Each row is one of 17 films with (100) faces. The columns hold ionisation energy and minimum direct gap. The values come from HSE06@PBE calculations run in GPAW 26.7.0. The crystal structures were relaxed with PBE before these calculations.

```
crystal          crystal structure                     film  ionisation energy (eV)  minimum direct gap (eV)
ZrGeO4(100)                   Cmmm                    6.6 Å                     9.2                      3.2
AlGa4P5(100)                  Imm2                    3.9 Å                     6.2                      2.7
LiBeAs(100)                 P4/nmm                    7.5 Å                     4.5                      2.2
AlGaO3(100)                   C2/m                   15.7 Å                     8.1                      4.2
KAlF4(100)                   I-4m2                   11.0 Å                    10.7                      8.4
GeO2(100)                   rutile                    9.0 Å                     9.8                      3.6
Al2GaAs3(100)                I-4m2                    6.1 Å                     5.6                      1.3
HfO2(100)                 P4_2/mnm                   12.1 Å                     9.0                      5.8
GaAlP2(100)                  P-4m2                    5.8 Å                     6.0                      1.4
Ta2O5(100)                    Cmmm                    9.7 Å                     7.3                      4.3
ZrO2(100)                 P4_2/nmc                    3.6 Å                     7.4                      5.5
AlIn2N3(100)                     –  10 Å, In at the surface                     6.0                      1.8
InAlN2(100)                 Pna2_1                    8.6 Å                     6.1                      2.1
SnSiO4(100)                P-42_1m                    6.8 Å                     9.1                      3.7
Al6Sb2AsP3(100)                 C2                   12.3 Å                     5.6                      1.5
ZnSnO3(100)                   C2/m                   10.4 Å                     8.2                      3.3
Zn2CdSeS2(100)                Imm2                    8.0 Å                     6.6                      2.8
```

Crystals with a higher ionisation energy mostly have a larger minimum direct gap as well. ZrGeO4(100) and Ta2O5(100) are one exception to this. The ionisation energy of ZrGeO4(100) is higher (9.2 eV against 7.3 eV). Its minimum direct gap is smaller (3.2 eV against 4.3 eV). For the 3 crystals that contain arsenic, the minimum direct gap averages 1.7 eV. For all others it averages 3.8 eV. The minimum direct gap ranges from 1.3 eV for Al2GaAs3(100) to 8.4 eV for KAlF4(100).